**Results for point defects in crystals that contain gallium: change in volume per atom, maximum gap near the Fermi level and distance to the site's neighbours**

This table lists the change in volume per atom, maximum gap near the Fermi level and distance to the site's neighbours of 12 point defects in crystals that contain gallium, calculated with PBEsol in VASP.

```json
[
  {"crystal": "AlGa3O6", "crystal structure": "R3", "defect": "8.33% Sn", "change in volume (%)": 3.23, "max. gap near the Fermi level (eV)": 2.8, "mean distance to neighbours (Å)": 2.11},
  {"crystal": "GaN", "crystal structure": "wurtzite", "defect": "5.56% Si", "change in volume (%)": 0.01, "max. gap near the Fermi level (eV)": 1.9, "mean distance to neighbours (Å)": 1.79},
  {"crystal": "GaAlN2", "crystal structure": "P-4m2", "defect": "25% O", "change in volume (%)": 2.40, "max. gap near the Fermi level (eV)": 1.6, "mean distance to neighbours (Å)": 1.94},
  {"crystal": "AlGa5P6", "crystal structure": "Cm", "defect": "6.67% Si", "change in volume (%)": -0.74, "max. gap near the Fermi level (eV)": 1.4, "mean distance to neighbours (Å)": 2.28},
  {"crystal": "Al3GaP4", "crystal structure": "Cc", "defect": "6.25% C", "change in volume (%)": -3.10, "max. gap near the Fermi level (eV)": 1.3, "mean distance to neighbours (Å)": 2.02},
  {"crystal": "AlGa3In2N6", "crystal structure": "Cm", "defect": "Ge-doped, cell of 36 atoms", "change in volume (%)": -1.06, "max. gap near the Fermi level (eV)": 1.2, "mean distance to neighbours (Å)": 1.91},
  {"crystal": "AlGaO3", "crystal structure": "Cm", "defect": "8.33% P", "change in volume (%)": 8.45, "max. gap near the Fermi level (eV)": 0.8, "mean distance to neighbours (Å)": 2.18},
  {"crystal": "YScGaN3", "crystal structure": "P3m1", "defect": "Pb-doped, cell of 24 atoms", "change in volume (%)": 3.33, "max. gap near the Fermi level (eV)": 0.8, "mean distance to neighbours (Å)": 2.30},
  {"crystal": "AlGa5As4P2", "crystal structure": "Pmm2", "defect": "Si-doped, cell of 24 atoms", "change in volume (%)": -0.46, "max. gap near the Fermi level (eV)": 0.7, "mean distance to neighbours (Å)": 2.34},
  {"crystal": "GaInP2", "crystal structure": "R3m", "defect": "Cd-doped, cell of 28 atoms", "change in volume (%)": -0.44, "max. gap near the Fermi level (eV)": 0.6, "mean distance to neighbours (Å)": 2.50},
  {"crystal": "Ga2AsP", "crystal structure": "P3m1", "defect": "25% S", "change in volume (%)": 1.20, "max. gap near the Fermi level (eV)": 0.4, "mean distance to neighbours (Å)": 2.46},
  {"crystal": "AlGa2InSb3P", "crystal structure": "Pm", "defect": "Ge-doped, cell of 32 atoms", "change in volume (%)": 0.62, "max. gap near the Fermi level (eV)": 0.2, "mean distance to neighbours (Å)": 2.66}
]
```

AlGa3O6 with 8.33% Sn comes out on top for maximum gap near the Fermi level with 2.8 eV, while Ge-doped AlGa2InSb3P sits at the bottom with 0.2 eV. Crystals with a larger maximum gap near the Fermi level tend to have a smaller distance to the site's neighbours. Compare AlGa3O6 with 8.33% Sn with Ge-doped AlGa3In2N6. Although the maximum gap near the Fermi level of AlGa3O6 with 8.33% Sn is larger (2.8 eV against 1.2 eV), its distance to the site's neighbours is larger, at 2.11 Å against 1.91 Å. For the 6 crystals that contain phosphorus, the mean maximum gap near the Fermi level comes to 0.8 eV. The remaining crystals average 1.5 eV.